CHGNet 0.3.0+D3(BJ) calculations in the chgnet package gave the density and volume per atom listed here for 10 crystals that contain bismuth. The mean atomic mass is not a calculated result but follows from the formula.

| crystal | mean atomic mass (u) | density (g/cm³) | volume per atom (Å³) |
|---|---|---|---|
| AlBiO3 (R3c) | 56.79 | 8.6 | 11.004 |
| Bi2Te2Se (R-3m) | 150.43 | 7.9 | 31.729 |
| BiSbTe3 (R3m) | 142.71 | 7.3 | 32.486 |
| BiSbSe3 (Cm) | 113.53 | 7.3 | 25.931 |
| BiSb3Te6 (R3m) | 133.99 | 7.0 | 31.982 |
| BiF5 (I4/m) | 50.66 | 5.3 | 15.790 |
| Cs2InBiBr6 (Fm-3m) | 106.90 | 4.3 | 41.173 |
| Cs2AgBiCl6 (Fm-3m) | 79.54 | 4.2 | 31.220 |
| Rb2AgBiCl6 (Fm-3m) | 70.05 | 3.8 | 30.430 |
| K2AgBiCl6 (Fm-3m) | 60.77 | 3.4 | 30.101 |

The volume per atom ranges from 11.004 Å³ for AlBiO3 to 41.173 Å³ for Cs2InBiBr6. The volume per atom mostly rises with the mean atomic mass: a higher mean atomic mass tends to come with a larger volume per atom. Bi2Te2Se goes against this: its mean atomic mass is higher than that of Cs2InBiBr6 (150.43 u against 106.90 u), yet its volume per atom is smaller (31.729 Å³ against 41.173 Å³). In the series K2AgBiCl6 30.101 Å³, Rb2AgBiCl6 30.430 Å³, Cs2AgBiCl6 31.220 Å³, one element moves down its group and the volume per atom rises at each step.